# Calculated c-axis phonon-limited resistivity at 300 K, basal-plane product of resistivity and mean free path and electron mean free path at 300 K for crystals of space group I4/mmm

This section reports calculated c-axis phonon-limited resistivity at 300 K, basal-plane product of resistivity and mean free path and electron mean free path at 300 K for 14 crystals of space group I4/mmm. All values come from PBEsol calculations carried out in the unnamed plane-wave code.

| crystal | c-axis phonon-limited resistivity at 300 K (μΩ cm) | basal-plane product of resistivity and mean free path (×10⁻¹⁶ Ω m²) | electron mean free path at 300 K (nm) |
|---|---|---|---|
| Hf3C2N | 12.2 | 12.977 | 11.79 |
| LaRh2Si2 | 18.4 | 17.126 | 6.60 |
| HfRu2Si2 | 14.3 | 15.728 | 6.48 |
| Ni3Sn | 4.8 | 12.689 | 13.59 |
| BaRu2P2 | 23.3 | 20.924 | 12.32 |
| Al3Cu | 5.3 | 5.920 | 13.33 |
| NiCu2 | 3.0 | 6.108 | 25.86 |
| ScAg2 | 9.6 | 15.568 | 18.96 |
| SrRh2P2 | 32.0 | 13.431 | 4.68 |
| Li2PdH2 | 96.2 | 23.073 | 33.62 |
| InCuPd2 | 2.3 | 14.167 | 33.55 |
| AlCu3 | 4.9 | 7.253 | 17.36 |
| W2Mo | 5.6 | 7.459 | 14.97 |
| YIr2Si2 | 11.1 | 20.434 | 10.28 |

At 96.2 μΩ cm, the c-axis phonon-limited resistivity at 300 K of Li2PdH2 exceeds that of every other entry, and at 2.3 μΩ cm, the c-axis phonon-limited resistivity at 300 K of InCuPd2 is below all the rest. The basal-plane product of resistivity and mean free path and the c-axis phonon-limited resistivity at 300 K broadly rise together: entries whose basal-plane product of resistivity and mean free path is larger mostly have a c-axis phonon-limited resistivity at 300 K that is higher too. One departure from the trend involves YIr2Si2 and SrRh2P2. The basal-plane product of resistivity and mean free path is 20.434 ×10⁻¹⁶ Ω m² for YIr2Si2 and 13.431 ×10⁻¹⁶ Ω m² for SrRh2P2, whereas the c-axis phonon-limited resistivity at 300 K is 11.1 μΩ cm and 32.0 μΩ cm respectively, so the c-axis phonon-limited resistivity at 300 K of YIr2Si2 is lower despite its larger basal-plane product of resistivity and mean free path.